This page collects calculated density and mean nearest-neighbour distance for 8 crystals that contain aluminium. The calculations used PBE as implemented in VASP. The mean atomic mass is not a calculated result. It follows from the formula.

```
crystal             mean atomic mass (u)  density (g/cm³)  mean nearest-neighbour distance (Å)
LuAlBi2O6 (P4/mmm)                 71.59            9.077                                2.107
Al2Pb (CdI2 type)                  87.05            6.306                                2.956
AlIn4As4P (R3m)                    81.69            4.898                                2.588
CaAl9Pt2 (P6/mmm)                  56.09            4.879                                2.632
Al5BiSb4 (I-4m2)                   83.09            4.477                                2.710
AlInCu2S4 (P-3m1)                  49.64            3.895                                2.243
Al4SbP2N (P-4m2)                   38.21            3.262                                2.281
Al7InP4N4 (Cm)                     30.23            3.213                                2.054
```

At the two ends of the mean nearest-neighbour distance range are Al2Pb, with 2.956 Å, and Al7InP4N4, with 2.054 Å. Crystals with a higher mean atomic mass mostly have a larger mean nearest-neighbour distance as well. An exception appears with LuAlBi2O6, whose mean atomic mass of 71.59 u exceeds that of Al4SbP2N (38.21 u). Its mean nearest-neighbour distance, 2.107 Å, is nevertheless smaller than that of Al4SbP2N, 2.281 Å.